Here are degree of spin polarisation near the Fermi level, density of states near the Fermi level and net spin moment per atom for 6 crystals that contain iron. None of these are measured. They were calculated with LDA in VASP 6.6.1.

```
crystal     structure  degree of spin polarisation (%)  DOS within 0.2 eV of the Fermi level (states/eV per atom)  net moment per atom (μB)
Fe2CoPt          Pmmm                            40.41                                                       1.54                       1.3
FeNiPtIr         P2/m                            16.36                                                       1.23                       0.9
MnFe2Ni3       P4/mmm                            17.09                                                       1.17                       0.9
ZnFe3      Cu3Au type                            26.34                                                       0.99                       1.4
CsLuFeO3         Imm2                            77.73                                                       0.61                       0.4
AlFeBi2O6        I4/m                            98.25                                                       0.48                       0.1
```

As a rule, a higher degree of spin polarisation near the Fermi level comes with a lower density of states near the Fermi level. The rule is not strict. Compare Fe2CoPt with MnFe2Ni3. Fe2CoPt has the higher degree of spin polarisation near the Fermi level: 40.41 % against 17.09 %. Its density of states near the Fermi level is higher, though: 1.54 states/eV per atom against 1.17 states/eV per atom.